Listed: net spin moment per atom, density of states near the Fermi level and degree of spin polarisation near the Fermi level of 13 crystals that contain cobalt, computed with r2SCAN in the unnamed plane-wave code. Structures were relaxed beforehand with PBEsol, not with the method used here. No calculation was needed for the mean atomic mass, which follows directly from the formula.

\begin{tabular}{lrrrrr}
\hline
crystal & structure & mean atomic mass (u) & net moment per atom (μB) & DOS within 0.2 eV of the Fermi level (states/eV per atom) & degree of spin polarisation (\%) \\
\hline
CoNiCu4 & R-3m & 62 & 0.36 & 0.48 & 10.14 \\
NbCoCu & Imma & 72 & 0.56 & 0.98 & 4.99 \\
CoCu & WC type & 61 & 0.89 & 0.54 & 47.15 \\
CoNiW4 & R-3m & 142 & 0.28 & 0.82 & 4.88 \\
Fe2CoNi2 & R3m & 58 & 1.76 & 0.87 & 69.96 \\
Co2Ni2Ag & R-3m & 69 & 1.02 & 1.00 & 73.55 \\
CrCoSi2 & P2\_1 & 42 & 0.19 & 0.46 & 32.80 \\
La2Co3 & Cmce & 91 & 0.48 & 0.87 & 27.56 \\
HfCoNiSi2 & I-4m2 & 70 & 0.22 & 0.40 & 4.03 \\
Al4CoNi3 & Im-3m & 43 & 0.19 & 0.35 & 15.75 \\
Fe2CoNi5 & Pmmm & 58 & 1.41 & 0.40 & 35.86 \\
Co2NiMo2 & I4/mmm & 74 & 0.68 & 0.83 & 37.45 \\
Fe5Co4Pt & P4/mmm & 71 & 2.24 & 0.42 & 40.52 \\
\hline
\end{tabular}

A higher degree of spin polarisation near the Fermi level mostly goes with a larger net spin moment per atom here. The trend is not followed by CrCoSi2 and NbCoCu. The degree of spin polarisation near the Fermi level of CrCoSi2 is higher (32.80 %, against 4.99 % for NbCoCu), while the net spin moment per atom of CrCoSi2, at 0.19 μB, is smaller than the 0.56 μB of NbCoCu.